The band gap, density and volume per atom of 8 crystals of space group P1 that contain lead were calculated with PBE by means of VASP 6.6.1. The values are reported in the table below. The column of mean atomic masses is derived from the formulae and does not depend on the calculations. A band gap calculated with PBE is usually smaller than the measured one.

| crystal | mean atomic mass (u) | band gap (eV) | density (g/cm³) | volume per atom (Å³) |
|---|---|---|---|---|
| PbB4 | 50.1 | 0.00 | 5.3 | 16 |
| Cu2PbS4 | 66.1 | 0.00 | 4.9 | 23 |
| PbBiCl5 | 84.8 | 3.24 | 4.1 | 34 |
| SnPb2S3 | 104.9 | 0.59 | 6.5 | 27 |
| Si5Pb11C4 | 123.4 | 0.37 | 8.0 | 26 |
| In8Ag5Pb2Sb | 124.6 | 0.00 | 8.1 | 26 |
| Pb4TeSe3 | 149.2 | 0.53 | 7.7 | 32 |
| TaPb | 194.1 | 0.00 | 13.9 | 23 |

As a rule, though not without exceptions, the crystals with the larger volumes per atom are also those with the larger band gaps. An exception is provided by Pb4TeSe3 and SnPb2S3. The volume per atom is larger for Pb4TeSe3, at 32 Å³ compared with 27 Å³, yet the band gap of Pb4TeSe3 is smaller, at 0.53 eV compared with 0.59 eV.